# Summary of computed substitution energy and density of states near the Fermi level for point defects in crystals that contain selenium

Listed below are the substitution energy and density of states near the Fermi level of 13 point defects in crystals that contain selenium, each computed at the rev-vdW-DF2 level with Quantum ESPRESSO 7.5.

```
crystal     crystal structure                      defect  substitution energy (eV)  DOS within 0.4 eV of the Fermi level (states/eV per atom)
HfTeSe                  P-6m2   W-doped, cell of 24 atoms                       3.3                                                       0.59
TiPbSe2S2                P3m1   V-doped, cell of 24 atoms                      -3.0                                                       0.47
TaMoSe3S                 P3m1  As-doped, cell of 24 atoms                       1.7                                                       0.47
TiMoTe2Se2               P3m1  Br-doped, cell of 24 atoms                      -1.3                                                       0.46
HfTiSe4                 P-3m1  Bi-doped, cell of 24 atoms                       4.4                                                       0.40
TaWSe4                  P-6m2  Mo-doped, cell of 24 atoms                      -0.4                                                       0.39
NbWMo2Se8               P-6m2  As-doped, cell of 36 atoms                       1.5                                                       0.37
MoSnSe4                 P-6m2  As-doped, cell of 24 atoms                       1.0                                                       0.35
YNbSe4                   P2/m   W-doped, cell of 24 atoms                       1.9                                                       0.31
TiMoSe2S2                P3m1   P-doped, cell of 24 atoms                       1.7                                                       0.31
NbRhTe2Se2                 Pm   S-doped, cell of 24 atoms                      -0.4                                                       0.30
ZrPt2Se6                P-3m1  Ta-doped, cell of 36 atoms                       2.0                                                       0.27
PtSnSe4                  P2/m  As-doped, cell of 24 atoms                       0.9                                                       0.24
```

No clear relation between the substitution energy and the density of states near the Fermi level was found in this table. The substitution energy was highest for Bi-doped HfTiSe4 (4.4 eV) and lowest for V-doped TiPbSe2S2 (-3.0 eV).

All defects were neutral, and their energies refer to atoms exchanged with the pure elements.